### Band gap and density of crystals of space group P1

Below are 12 crystals of space group P1. For each one the table gives the band gap and density, as calculated with r2SCAN in VASP.

```
crystal       band gap (eV)  density (g/cm³)
GeO2                    4.3             2.95
MgZnIn2Si2N6            2.3             5.32
Nb2SbAsO8               2.0             5.24
Al3Ga3As4P2             1.8             4.11
Al5In3As4P4             1.8             3.99
Mg3ZnCd4O8              1.2             5.34
RbK3Sn2I12              1.1             4.19
Zn2Si2SbAsP2            1.1             4.31
CuAg2HgAs2S6            0.0             5.38
Al4Co2CuPt              0.0             7.85
La9Pd2Pt4               0.0             8.87
Nb2PtIrW2Mo2            0.0            14.62
```

For density, the extremes are Nb2PtIrW2Mo2 (14.62 g/cm³), with the highest value, and GeO2 (2.95 g/cm³), with the lowest value. A higher density mostly comes with a smaller band gap in this table, though not in every case. Exceptions exist. Take MgZnIn2Si2N6: its density, 5.32 g/cm³, is higher than that of RbK3Sn2I12, 4.19 g/cm³. Yet its band gap, 2.3 eV, is larger than that of RbK3Sn2I12, 1.1 eV. A similar density does not guarantee a similar band gap. For MgZnIn2Si2N6 the values are 5.32 g/cm³ and 2.3 eV, for CuAg2HgAs2S6 they are 5.38 g/cm³ and 0.0 eV. Of the crystals listed, 3 contain platinum. Their mean density is 10.45 g/cm³, while the others have a mean of 4.54 g/cm³.